Listed below are the calculated outward shift of the neighbours and defect formation energy of 7 zinc vacancies. The calculations were done with MACE-MPA-0 in MACE 0.3.16.

```
crystal	crystal structure	defect	mean outward shift of neighbours (Å)	defect formation energy (eV)
MgZn5O6	R3	Zn vacancy (site 1 of 3), cell of 23 atoms	0.22	4.87
ZnO	P4_2/mnm	Zn vacancy, cell of 31 atoms	0.22	4.10
Zn2CdO3	P6_3mc	Zn vacancy (site 1 of 2), cell of 47 atoms	0.21	4.50
ZnCdSnO4	Imma	Zn vacancy, cell of 27 atoms	0.14	4.73
Mg3ZnS4	Cmmm	Zn vacancy, cell of 31 atoms	0.13	2.68
ZnS	wurtzite	Zn vacancy, cell of 35 atoms	-0.06	3.41
Zn4CdSe4S	R3m	Zn vacancy (site 2 of 4), cell of 29 atoms	-0.10	2.78
```

In most cases, a larger outward shift of the neighbours goes together with a higher defect formation energy. A comparison of the Zn vacancy in ZnO with the Zn vacancy in ZnCdSnO4 runs against this tendency: the Zn vacancy in ZnO has a larger outward shift of the neighbours (0.22 Å against 0.14 Å), and yet its defect formation energy, 4.10 eV, is lower than the 4.73 eV of the Zn vacancy in ZnCdSnO4. The mean outward shift of the neighbours is -0.01 Å for the 3 crystals that contain sulfur and 0.20 Å for all other entries.